Table: electron affinity and band gap, films with (0001) faces that contain oxygen

Calculated electron affinity and band gap for 13 films with (0001) faces that contain oxygen (PBE, GPAW 26.7.0). Structures were relaxed beforehand with PBEsol.

```
crystal         crystal structure                    film  electron affinity (eV)  band gap (eV)
Ga2O3(0001)                  R-3c                  11.2 Å                    4.14          2.812
CO2(0001)                  P3_221                   6.1 Å                    3.68          5.058
Si5Se2O8(0001)                  –  9 Å, Se at the surface                    4.01          2.438
MgSnO3(0001)                  R-3                  18.8 Å                    3.18          2.943
Al2O3(0001)                     –  9 Å, Al at the surface                    1.74          4.850
GeO2(0001)                 P3_121                   5.7 Å                    5.65          2.224
Mg2Pt3O8(0001)               R-3m                  14.5 Å                    5.53          1.350
Si2SeO3(0001)                   –  7 Å, Se at the surface                    3.58          2.533
SiO2(0001)                 P3_121                  12.7 Å                    4.28          3.855
LiNbO3(0001)                  R-3                  18.9 Å                    2.71          3.999
In2O3(0001)                  R-3c                   7.2 Å                    5.04          1.671
TiZnO3(0001)                  R-3                   9.2 Å                    3.21          3.208
Lu2O3(0001)                 P-3m1                  17.2 Å                    2.69          3.710
```

GeO2(0001) has the largest electron affinity, at 5.65 eV. Al2O3(0001) has the smallest, at 1.74 eV. There is a general tendency here for a larger band gap to go with a smaller electron affinity. The trend fails for CO2(0001) and Lu2O3(0001). Although the band gap of CO2(0001) is larger (5.058 eV, against 3.710 eV), its electron affinity is larger, at 3.68 eV against 2.69 eV.